This table collects calculated volume per atom and density for 9 crystals of four elements. The calculations were carried out in the chgnet package with CHGNet 0.3.0. The column for mean atomic mass follows from the formula alone and did not need any calculation.

| crystal | volume per atom (Å³) | density (g/cm³) | mean atomic mass (u) |
|---|---|---|---|
| CdHgTeS (P3m1) | 31.3 | 6.27 | 118 |
| InCuAu2Sn (P3m1) | 21.0 | 10.92 | 138 |
| BaNb2PbO6 (P4mm) | 14.2 | 7.33 | 63 |
| HfVSiC (R3m) | 13.6 | 8.24 | 67 |
| CoNiSiGe (Pmn2_1) | 12.7 | 7.14 | 55 |
| MnFeBi2O6 (R-3) | 12.6 | 8.23 | 62 |
| SrZrFe2O6 (R32) | 11.8 | 5.42 | 39 |
| HfTaCN (R3m) | 11.5 | 13.88 | 96 |
| Ca2TiGeO6 (P4/mmm) | 11.3 | 4.34 | 30 |

CdHgTeS comes out with the largest volume per atom in the table, 31.3 Å³, whilst Ca2TiGeO6 has the smallest volume per atom, 11.3 Å³. Crystals whose volume per atom is larger mostly turn out to have a higher mean atomic mass as well. CoNiSiGe goes against this. Its volume per atom is larger than that of HfTaCN (12.7 Å³ against 11.5 Å³), yet its mean atomic mass is lower (55 u against 96 u). Although the volume per atom of HfTaCN (11.5 Å³) is very close to that of Ca2TiGeO6 (11.3 Å³), the mean atomic mass is quite different: 96 u against 30 u.